A survey of crystals that contain rubidium: computed band gaps

Gathered in the table are 12 crystals that contain rubidium, together with their band gaps as calculated with GPAW 26.7.0 using MS2. The structures had been optimised beforehand with r2SCAN, a different method from that of the present calculations. The mean atomic mass requires no calculation, since it is fixed by the formula of each crystal.

| crystal | structure | mean atomic mass (u) | band gap (eV) |
|---|---|---|---|
| CsRb2ScF6 | I4/m | 46.28 | 6.57 |
| Rb2CO3 | P6_3/mcm | 38.49 | 4.39 |
| Rb4SiO4 | P-1 | 48.22 | 3.08 |
| Rb4GeO4 | P-1 | 53.17 | 3.04 |
| RbBS3 | P2_1/c | 38.49 | 3.00 |
| Rb2B2SeS5 | P2_1 | 43.18 | 2.68 |
| Rb4TeS | R-3m | 83.59 | 2.21 |
| Rb2Pt3Se2S2 | Fmm2 | 108.69 | 1.43 |
| Rb2Pt3Se4 | Fmmm | 119.12 | 1.24 |
| RbGeI3 | R3m | 107.76 | 0.90 |
| CsRbAg2F6 | I422 | 54.81 | 0.00 |
| RbKWCl6 | F-43m | 57.90 | 0.00 |

Taken together, the entries show the mean atomic mass falling as the band gap grows in most cases, so that a larger band gap mostly goes with a lower mean atomic mass. One pair that goes against it is Rb2Pt3Se2S2 and CsRbAg2F6. Although Rb2Pt3Se2S2 has the larger band gap, 1.43 eV compared with 0.00 eV, its mean atomic mass of 108.69 u is higher than the 54.81 u of CsRbAg2F6.